**Bulk modulus, longitudinal speed of sound, formation energy and Young's modulus of crystals of space group Pm**

Listed here are 7 crystals of space group Pm and their bulk modulus, longitudinal speed of sound, formation energy and Young's modulus, each value calculated by MACE with MACE-MPA-0.

```
crystal       bulk modulus (GPa)  longitudinal speed of sound (km/s)  formation energy (eV/atom)  Young's modulus (GPa)
NiPtSi                     183.9                                 4.6                       −0.59                  138.9
NiPd3Pt2Ge3                163.1                                 4.2                       −0.46                  105.6
Al2In2CdHgO8               140.0                                 5.3                       −1.90                  100.8
CdSiH2O4                   125.2                                 6.5                       −1.70                  164.8
LuYAl2O6                   170.7                                 6.8                       −3.40                  202.2
Al2GaInO6                  183.8                                 7.5                       −2.42                  226.7
AlGaIn2O6                  167.5                                 6.6                       −2.14                  195.0
```

Crystals with a higher longitudinal speed of sound mostly have a lower formation energy, with some exceptions. One exception: the longitudinal speed of sound of CdSiH2O4 is higher than that of Al2In2CdHgO8, 6.5 km/s against 5.3 km/s, yet its formation energy, −1.70 eV/atom, is higher than −1.90 eV/atom. Longitudinal speed of sound averages 6.5 km/s over the 4 crystals that contain aluminium and 5.1 km/s over the remaining ones.